For 15 crystals of space group Cmcm, the maximum atomic spin moment and formation energy were calculated with PBE+U using VASP. The results are given below.

| crystal | max. spin moment of an atom (μB) | formation energy (eV/atom) |
|---|---|---|
| VInO4 | 0.00 | −2.220 |
| SrLiVO4 | 0.00 | −2.778 |
| Li4VO4 | 0.97 | −2.367 |
| Rb2NiF5 | 1.01 | −2.524 |
| CsVTlO3 | 1.06 | −2.003 |
| BaV2B2O7 | 1.85 | −2.801 |
| VCuGeO4 | 1.94 | −1.870 |
| Na2Li2CrO4 | 1.99 | −2.024 |
| RbMgCrF7 | 2.12 | −3.087 |
| CsLiMnO3 | 2.96 | −1.904 |
| CsMnTlO3 | 2.99 | −1.524 |
| EuGa3Ni2 | 6.73 | −0.492 |
| BaGdAuSe3 | 6.87 | −1.748 |
| Gd2Zn9Co3 | 6.95 | −0.165 |
| GdAlPb | 6.98 | −0.237 |

The mean maximum atomic spin moment is 6.93 μB among the 3 crystals that contain gadolinium and 1.97 μB among the others. The formation energy and the maximum atomic spin moment generally rise together across the table. The tendency does not hold for VInO4 and RbMgCrF7. The formation energy of VInO4 is higher, −2.220 eV/atom against −3.087 eV/atom, but its maximum atomic spin moment, 0.00 μB, is smaller than that of RbMgCrF7, 2.12 μB.